Transverse speed of sound and volume per atom of crystals of space group P3m1 that contain nitrogen

This section reports calculated transverse speed of sound and volume per atom for 16 crystals of space group P3m1 that contain nitrogen. All values come from r2SCAN calculations carried out in the unnamed code.

| crystal | transverse speed of sound (km/s) | volume per atom (Å³) |
|---|---|---|
| AlIn3As3N | 2.4 | 23.58 |
| TaMoN | 2.7 | 12.84 |
| AlIn3P3N | 2.9 | 21.72 |
| MgHfN2 | 3.1 | 12.42 |
| GaInN2 | 3.4 | 13.45 |
| Al5GaAs3N3 | 3.6 | 15.94 |
| Ga3InN4 | 3.8 | 12.39 |
| Al3AsPN | 3.8 | 17.60 |
| InAlN2 | 3.8 | 12.93 |
| ZrHf2CN2 | 4.0 | 12.10 |
| Hf2TiC2N | 4.3 | 11.49 |
| Zr2NbCN2 | 4.8 | 11.86 |
| NbMoCN | 4.9 | 10.65 |
| TiNb2MoN4 | 5.2 | 10.36 |
| Al2GaN3 | 5.4 | 10.73 |
| MgSiN2 | 5.4 | 10.81 |

Crystals with a higher transverse speed of sound tend, on the whole, to have a smaller volume per atom. Al3AsPN and TaMoN illustrate an exception: the transverse speed of sound of Al3AsPN (3.8 km/s) is higher than that of TaMoN (2.7 km/s), but the volume per atom of Al3AsPN (17.60 Å³) is larger than that of TaMoN (12.84 Å³). Of the crystals listed, AlIn3As3N has the largest volume per atom, at 23.58 Å³, and TiNb2MoN4 the smallest volume per atom, at 10.36 Å³.